# Computed band gap, effective hole mass, effective electron mass and formation energy for a set of crystals that contain caesium

This table collects the band gap, effective hole mass, effective electron mass and formation energy of 16 crystals that contain caesium. The values come from PBEsol calculations carried out in VASP.

```
crystal         structure  band gap (eV)  hole mass (mₑ)  electron mass (mₑ)  formation energy (eV/atom)
Cs2Pb2Br5Cl        I4/mmm          1.452            0.14               0.193                     -1.4269
CsNaPb2Br6         P4/mmm          1.472            0.14               0.208                     -1.2387
Cs2Pb2Br3Cl3         Pmm2          1.690            0.17               0.323                     -1.4704
Cs2Sn2O3             R-3m          0.838            0.20               0.272                     -1.4864
CsKAgBiI2Br4        I-4m2          0.838            0.30               0.250                     -1.1308
CsAgPb2I6          P4/mmm          0.552            0.72               0.350                     -0.6126
CsRbBa2I6          Pmn2_1          3.583            0.98               0.976                     -1.8888
Cs3RbI4             Im-3m          3.500            1.02               0.331                     -1.6788
Cs3RbBa4I12            Pm          3.600            1.03               0.951                     -1.8961
CsKHCl               P4mm          2.864            1.07               0.842                     -1.0731
CsI             rock salt          3.893            1.13               0.338                     -1.6994
CsGeF3                R3c          4.096            1.17               1.093                     -2.4708
Cs2LiInBr6         P4/mmm          0.314            1.30               0.394                     -1.4794
Cs4Li2GaInCl12     I4/mmm          0.910            1.62               0.635                     -1.6407
CsMg2TlCl6          P-6m2          4.366            1.65               0.536                     -1.7766
Cs2PtCl6            Fm-3m          1.957            3.28               0.829                     -1.3433
```

A larger effective hole mass generally goes with a larger effective electron mass. Cs2LiInBr6 and CsRbBa2I6 depart from this. Cs2LiInBr6 has the larger effective hole mass (1.30 mₑ against 0.98 mₑ), yet its effective electron mass is smaller (0.394 mₑ against 0.976 mₑ). Dividing the table by whether the crystals contain bromine gives 5 crystals with a mean effective electron mass of 0.274 mₑ and a remainder with a mean of 0.650 mₑ. Cs3RbI4 and Cs3RbBa4I12 have nearly the same effective hole mass, 1.02 mₑ and 1.03 mₑ, but clearly different effective electron masses, 0.331 mₑ and 0.951 mₑ.